Here 9 crystals with the rock-salt structure that contain selenium appear with their entropy at 298 K and mean nearest-neighbour distance, each computed with PET-OMAD-S using UPET.

```
crystal  entropy at 298 K (J/(K·mol of atoms))  mean nearest-neighbour distance (Å)
ScSe                                        33                                2.698
MgSe                                        34                                2.723
CaSe                                        35                                2.934
YSe                                         37                                2.845
SrSe                                        41                                3.099
LaSe                                        43                                3.010
BaSe                                        47                                3.281
SnSe                                        48                                2.973
PbSe                                        53                                3.052
```

A larger mean nearest-neighbour distance tends to go with a higher entropy at 298 K. SrSe breaks the pattern relative to SnSe. Its mean nearest-neighbour distance is larger (3.099 Å against 2.973 Å), and still its entropy at 298 K is lower (41 J/(K·mol of atoms) against 48 J/(K·mol of atoms)).

ScSe shows the lowest entropy at 298 K, 33 J/(K·mol of atoms), and PbSe the highest, 53 J/(K·mol of atoms). Along MgSe 34 J/(K·mol of atoms), CaSe 35 J/(K·mol of atoms), SrSe 41 J/(K·mol of atoms), BaSe 47 J/(K·mol of atoms), one element descends its group and the entropy at 298 K rises step by step.